The table below lists the formation energy and Poisson's ratio of 9 crystals of space group I-4 that contain nitrogen, as calculated with PET-OMat-S in UPET.

```
crystal    formation energy (eV/atom)  Poisson's ratio
ZrHf5N8                       -1.5482             0.41
Zr5SiN8                       -1.3648             0.37
HfSi5N8                       -1.0468             0.37
Hf5GeN8                       -1.2737             0.37
ZrSi4GeN8                     -0.8864             0.33
HfSi4GeN8                     -0.9109             0.32
Ge5SnN8                        0.0347             0.29
GeSn5N8                        0.2415             0.29
SiGe5N8                       -0.2114             0.26
```

The table showed a tendency for the formation energy to be lower in crystals where the Poisson's ratio was higher. One exception was GeSn5N8, whose Poisson's ratio of 0.29 was higher than the 0.26 of SiGe5N8, while its formation energy, 0.2415 eV/atom, was higher than that of SiGe5N8, -0.2114 eV/atom.